## Exercise: comparing outward shift of the neighbours, gap between filled and empty levels and maximum shift of a host atom across point defects in crystals that contain selenium

We start from a table of 12 point defects in crystals that contain selenium. For each one it gives the outward shift of the neighbours, gap between filled and empty levels and maximum shift of a host atom, as calculated with PBE in the unnamed plane-wave code.

```
crystal       crystal structure                                                                              defect  mean outward shift of neighbours (Å)  gap between filled and empty levels (eV)  max. shift of a host atom (Å)
MgCdSeS                    P3m1                                                        Mg vacancy, cell of 35 atoms                                 0.042                                      0.00                          0.260
Mg4ZnHgSe2S4                 Cm                                          Mg vacancy (site 3 of 4), cell of 23 atoms                                 0.272                                      1.19                          0.855
Pb4TeSeS2                   R3m                                          Pb vacancy (next to 6 S), cell of 31 atoms                                 0.195                                      0.00                          0.278
Zn3Be2Te3Se2                R3m                                Be vacancy (next to 1 Se and 3 Te), cell of 29 atoms                                 0.008                                      0.00                          0.091
Bi2Se2O                       –                                   Se vacancy (1-fold site), sheet, cell of 19 atoms                                −1.214                                      0.17                          1.214
Zn3CdTe2SeS                  Cm                                                 Se-on-Cd antisite, cell of 32 atoms                                 0.070                                      0.82                          0.281
Al3GaIn4Se12                 R3                                   Ga-on-In antisite (site 2 of 4), cell of 40 atoms                                −0.101                                      0.00                          0.128
NaLuSeS                  I4_1md                                                         S vacancy, cell of 31 atoms                                −0.049                                      0.08                          0.249
Zr2TeSeS2                     –                                    S vacancy (site 1 of 2), sheet, cell of 35 atoms                                 0.461                                      0.00                          0.470
Mg4TeSe3                    R3m  Se vacancy (site 2 of 3), −3% biaxial strain in the (0001) plane, cell of 31 atoms                                −0.229                                      1.27                          0.331
Zn4Te2SeS                    Cm                                                  Te-on-S antisite, cell of 32 atoms                                 0.226                                      1.06                          0.240
MnSe                       R-3m                                                        Se vacancy, cell of 27 atoms                                −0.316                                      0.47                          0.822
```

Knowing the maximum shift of a host atom of a crystal here tells us little about its outward shift of the neighbours. Averaged over the 7 crystals that contain sulfur, the outward shift of the neighbours is 0.174 Å, against −0.370 Å for the remaining crystals.